# Current results on densities of states near the Fermi level for crystals of space group Amm2

I have now computed densities of states near the Fermi level for 10 crystals of space group Amm2 with PBE, running GPAW 26.7.0, and the results are collected in the following table. For the structures I used geometries previously relaxed with r2SCAN. The column of mean atomic mass is derived from the formula of each crystal rather than calculated.

```
crystal      mean atomic mass (u)  DOS within 0.2 eV of the Fermi level (states/eV per atom)
V2Ru3MoSi3                   65.0                                                      1.003
Nb2Ru3MoSi3                  74.4                                                      0.741
Ta3WMo2                     153.1                                                      0.690
Ta2Ru3MoSi3                  93.9                                                      0.676
TiWSi4                       57.3                                                      0.566
Nb2Al3CuRu4                  73.5                                                      0.541
TiVSi4                       35.2                                                      0.514
ZrTiVSi3                     45.7                                                      0.475
TiNbSi4                      42.2                                                      0.428
WMoO5                        51.4                                                      0.309
```

Of the crystals in the table, V2Ru3MoSi3 has the highest density of states near the Fermi level (1.003 states/eV per atom) and WMoO5 the lowest density of states near the Fermi level (0.309 states/eV per atom). I see a general tendency for a higher density of states near the Fermi level to go with a higher mean atomic mass. I note an exception in V2Ru3MoSi3 compared with Ta2Ru3MoSi3: its density of states near the Fermi level is higher (1.003 states/eV per atom versus 0.676 states/eV per atom), while its mean atomic mass is lower (65.0 u versus 93.9 u).